The table below lists band gap and electron affinity for 10 films that contain molybdenum. All values are calculated, using PBEsol in VASP.

```
crystal         crystal structure    film  band gap (eV)  electron affinity (eV)
Ta2WMoN4(010)                  Cm   6.1 Å           0.19                    3.76
RbMo3Te3(0001)             P6_3/m   9.1 Å           0.23                    4.08
CaMoO4(001)                I4_1/a   8.5 Å           3.34                    4.10
TlMo3Te3(0001)             P6_3/m   9.1 Å           0.15                    4.37
MoPbO4(001)                I4_1/a  12.0 Å           2.48                    4.51
ReMoTe2S2(110)               Imm2  10.1 Å           0.15                    4.56
NaMoO3F(010)               P2_1/m   7.4 Å           3.17                    4.90
TiMoN2O2(001)                C2/m  12.6 Å           1.33                    5.10
HfMoO5(100)                Pmn2_1   9.6 Å           1.51                    5.49
HfMoN2O2(001)                C2/m  13.0 Å           1.31                    5.74
```

For electron affinity, HfMoN2O2(001) is at the top with 5.74 eV. Ta2WMoN4(010) is at the bottom with 3.76 eV. In this set, electron affinity and band gap look unrelated. Group the crystals by whether they contain oxygen. The 6 that do have a mean electron affinity of 4.97 eV. The others come to 4.19 eV.